Calculated values (r2SCAN, VASP 6.6.1) of the band gap and effective hole mass are tabulated for 9 crystals that contain arsenic. Values of mean atomic mass follow directly from the chemical formula.

| crystal | structure | band gap (eV) | hole mass (mₑ) | mean atomic mass (u) |
|---|---|---|---|---|
| Sr6Li2SbAsO12 | R-3 | 3.8 | 2.115 | 42 |
| Al4GaSb2AsP2 | C2 | 1.1 | 0.263 | 56 |
| Sr2Ca2As2O | I4/mmm | 1.6 | 0.479 | 60 |
| AlGa2As3 | Cm | 1.2 | 0.163 | 65 |
| Al3Sb2As | Cm | 1.2 | 0.220 | 67 |
| Al5In3Sb3As2P3 | Pm | 0.5 | 0.207 | 68 |
| KTl2AsO4 | I-42m | 0.9 | 0.456 | 73 |
| GaIn5As3P3 | P3m1 | 0.4 | 0.114 | 80 |
| GaSb4As5 | Cm | 0.9 | 0.403 | 93 |

Band gap: maximum for Sr6Li2SbAsO12 (3.8 eV), minimum for GaIn5As3P3 (0.4 eV). As a rule, the band gap falls as the mean atomic mass rises in this table. An exception is AlGa2As3: its mean atomic mass is higher than that of Al4GaSb2AsP2 (65 u against 56 u), yet its band gap is larger (1.2 eV against 1.1 eV).